For 9 crystals that contain tin we calculated the minimum direct gaps with SCAN in GPAW, and the table collects the results. We took the structures as relaxed with PBEsol and did not relax them again. The mean atomic mass is just the formula's atomic masses averaged, so it is not an output of the calculations.

| crystal | structure | minimum direct gap (eV) | mean atomic mass (u) |
|---|---|---|---|
| HfNiSn | half-Heusler | 1.399 | 118.6 |
| TiNiSn | half-Heusler | 1.421 | 75.1 |
| TiSnPb2O6 | Pmm2 | 2.686 | 67.7 |
| Cu2ZnSnS4 | Pmn2_1 | 0.320 | 54.9 |
| ZnCdSn2O6 | R3 | 1.887 | 51.1 |
| Si3Sn | Fmm2 | 0.539 | 50.7 |
| SnO2 | P6_322 | 2.703 | 50.2 |
| SiGeSn2O6 | R3 | 3.319 | 43.4 |
| Si3SnO8 | C2 | 4.167 | 27.6 |

If you sort by mean atomic mass, the minimum direct gap tends to drop as you go along. It is a tendency, not a strict rule. One pair that breaks the pattern is TiSnPb2O6 and Si3Sn. The mean atomic mass of TiSnPb2O6 is 67.7 u and that of Si3Sn is 50.7 u, yet the minimum direct gap of TiSnPb2O6, 2.686 eV, is larger than the 0.539 eV of Si3Sn. Of all the crystals here, Si3SnO8 has the largest minimum direct gap, at 4.167 eV, and Cu2ZnSnS4 has the smallest, at 0.320 eV.